Data brief: effective electron mass and band gap of crystals of two elements

Below are 7 crystals of two elements with their effective electron mass and band gap. All values were calculated with PBE+SOC using FLEUR. The crystal structures had been relaxed beforehand with PBEsol.

```
crystal,structure,electron mass (mₑ),band gap (eV)
CaBr2,Pnnm,0.81,4.436
ZrO2,P4_2/nmc,0.78,4.076
SrS,rock salt,0.41,2.401
CdF2,fluorite,0.38,3.072
KBr,rock salt,0.38,4.331
Mg3P2,P-3m1,0.34,1.199
GeO2,rutile,0.23,1.623
```

Values of band gap range from 1.199 eV for Mg3P2 to 4.436 eV for CaBr2. The band gap and the effective electron mass broadly move together: crystals with a larger band gap generally have a larger effective electron mass. For KBr and SrS the order is different: KBr has the larger band gap (4.331 eV versus 2.401 eV), while its effective electron mass (0.38 mₑ) is smaller than that of SrS (0.41 mₑ).